Listed here are 7 point defects in crystals that contain zinc with their gap between filled and empty levels and change in volume per atom. The values come from calculations with r2SCANh, run in the unnamed code.

```
crystal      crystal structure                      defect  gap between filled and empty levels (eV)  change in volume (%)
Zn2PN3                  Cmc2_1                      25% Sb                                     3.041                 5.759
ZnAg2SiO4                   Pc  Hg-doped, cell of 32 atoms                                     1.571                 2.352
Cu2ZnSnSe4                 I-4  Te-doped, cell of 32 atoms                                     0.732                 1.071
ZnCu2SiSe4              Pmn2_1                    12.5% Cd                                     1.635                 0.755
ZnS                     P6_3mc  Ir-doped, cell of 48 atoms                                     1.442                 0.206
ZnCuAgSnSe4                I-4  Hf-doped, cell of 32 atoms                                     1.055                -0.157
ZnIn2SnAs4               I-42m   P-doped, cell of 32 atoms                                     0.719                -0.657
```

The gap between filled and empty levels and the change in volume per atom mostly rise together in this table. Ir-doped ZnS runs against this tendency: its gap between filled and empty levels of 1.442 eV is larger than that of Te-doped Cu2ZnSnSe4 (0.732 eV), yet its change in volume per atom, 0.206 %, is smaller than the 1.071 % of Te-doped Cu2ZnSnSe4. The 3 crystals that contain tin have a mean change in volume per atom of 0.086 %. The others average 2.268 %.